This table contains 17 crystals that contain sodium. Their band gaps were computed in GPAW 26.7.0 with HSE06@PBE. Relaxation of the crystal structures was carried out earlier with PBEsol. The mean atomic mass is included for reference and follows from the formula rather than from the calculations.

| crystal | structure | band gap (eV) | mean atomic mass (u) |
|---|---|---|---|
| Na3LiNb4N8 | R-3m | 2.09 | 34.97 |
| NaNbO2 | P6_3/mmc | 2.16 | 36.97 |
| NaLiS2 | P-6m2 | 2.21 | 23.51 |
| K3Ba2NaSn2O8 | P1 | 3.20 | 48.77 |
| Na8SO3 | Pm-3m | 3.25 | 22.00 |
| Na2InCl3 | P-3m1 | 3.39 | 44.52 |
| Na2AgI3 | P-3m1 | 3.57 | 89.09 |
| Na2GeO2 | P2_12_12_1 | 3.62 | 30.12 |
| Na2CaSnO4 | C2/m | 3.78 | 33.60 |
| NaNb2AgO6 | R3 | 3.96 | 41.27 |
| KNaTeO3 | P3 | 4.71 | 39.61 |
| Na2IBrO6 | Cm | 5.12 | 34.88 |
| NaHO | Pbcm | 5.21 | 13.33 |
| Cs2NaAlCl6 | Fm-3m | 5.59 | 52.85 |
| Cs2NaLaBr6 | Fm-3m | 5.59 | 90.71 |
| K2NaCl3 | P-3m1 | 6.44 | 34.59 |
| NaHF2 | R-3m | 9.15 | 15.50 |

The largest band gap in the table is found for NaHF2 (9.15 eV), the smallest for Na3LiNb4N8 (2.09 eV). No consistent trend of the mean atomic mass with the band gap could be identified in the table.

A clear difference in mean atomic mass is found between Na2AgI3 (89.09 u) and Na2GeO2 (30.12 u), despite a nearly identical band gap of 3.57 eV and 3.62 eV. Averaged over the 3 crystals that contain niobium, the band gap is 2.74 eV, while the remaining crystals average 4.63 eV.

It should be kept in mind that the possibility of making all of these crystals is not shown by such calculations. Some of them exist only on paper.